**Computed Debye temperature, Poisson's ratio, longitudinal speed of sound and mean nearest-neighbour distance for a set of crystals that contain aluminium**

Calculations with rigid-ion Morse in LAMMPS 22 Jul 2025 provide the Debye temperature, Poisson's ratio, longitudinal speed of sound and mean nearest-neighbour distance of 12 crystals that contain aluminium, which are set out in the table below.

| crystal | structure | elastic Debye temperature (K) | Poisson's ratio | longitudinal speed of sound (km/s) | mean nearest-neighbour distance (Å) |
|---|---|---|---|---|---|
| Al2SnO5 | Pnma | 568 | 0.30 | 7.12 | 1.7781 |
| LiAlO2 | P4_12_12 | 442 | 0.42 | 7.54 | 1.7791 |
| Li2Al2Si3GeO12 | P1 | 661 | 0.31 | 8.12 | 1.6713 |
| Al2GeO5 | Pnma | 663 | 0.29 | 8.13 | 1.7311 |
| Al4SnO8 | C2/m | 677 | 0.30 | 8.26 | 1.7914 |
| MgSc3ZnAlO8 | R3m | 646 | 0.31 | 8.31 | 1.9970 |
| AlFe3O6 | R3 | 758 | 0.29 | 8.74 | 1.8706 |
| MgScZnAl3O8 | R3m | 696 | 0.32 | 8.76 | 1.9394 |
| ZrTiAl4O10 | Amm2 | 682 | 0.32 | 8.83 | 1.8348 |
| Mg2ScAl3O8 | R-3m | 726 | 0.32 | 9.19 | 1.9420 |
| MgAl2O4 | spinel | 747 | 0.33 | 9.39 | 1.9168 |
| Sc3AlO6 | R3 | 769 | 0.30 | 9.54 | 1.9963 |

On the whole, crystals with a larger mean nearest-neighbour distance also tend to have a higher longitudinal speed of sound, although the tendency is not without exceptions. MgSc3ZnAlO8 runs against this tendency: its mean nearest-neighbour distance of 1.9970 Å is larger than that of MgAl2O4 (1.9168 Å), yet its longitudinal speed of sound, 8.31 km/s, is lower than the 9.39 km/s found for MgAl2O4. The largest mean nearest-neighbour distance in the table is found for MgSc3ZnAlO8, namely 1.9970 Å, and the smallest for Li2Al2Si3GeO12, namely 1.6713 Å.